**Band gap and ionisation energy for films with (110) faces that contain oxygen**

Here is what I got for 14 films with (110) faces that contain oxygen. The table lists their band gap and ionisation energy, all calculated with LDA in Quantum ESPRESSO.

```
crystal,crystal structure,film,band gap (eV),ionisation energy (eV)
CsKO(110),half-Heusler,4.7 Å,1.14,2.58
MgO(110),rock salt,8.8 Å,2.16,4.95
MgCd3O4(110),–,"14 Å, Mg at the surface",0.36,5.43
Mg3Cd2O5(110),–,"8 Å, Cd at the surface",0.89,5.66
CdO(110),–,"14 Å, Cd at the surface",0.25,6.04
Si4SO7(110),–,"12 Å, S at the surface",2.96,7.23
HfO2(110),rutile,10.1 Å,2.80,7.24
In2Si2O7(110),C2/m,15.4 Å,2.50,7.60
MgV2O6(110),C2/m,9.6 Å,2.50,7.65
TiO2(110),–,"13 Å, O at the surface",2.06,7.71
ZrSiO4(110),I4_1/amd,4.6 Å,3.94,8.06
SiO2(110),–,"12 Å, O at the surface",3.83,8.06
HfSiO4(110),I4_1/amd,4.6 Å,4.01,8.12
NbBO4(110),I4_1/amd,8.7 Å,2.77,8.17
```

As a rough trend, the entries with a higher ionisation energy also have a larger band gap. It doesn't hold for every pair. For TiO2(110) I get an ionisation energy of 7.71 eV and a band gap of 2.06 eV, for Si4SO7(110) an ionisation energy of 7.23 eV and a band gap of 2.96 eV, so TiO2(110) has the higher ionisation energy but its band gap is smaller. Of all the entries, NbBO4(110) comes out with the highest ionisation energy (8.17 eV), while the lowest ionisation energy belongs to CsKO(110) (2.58 eV).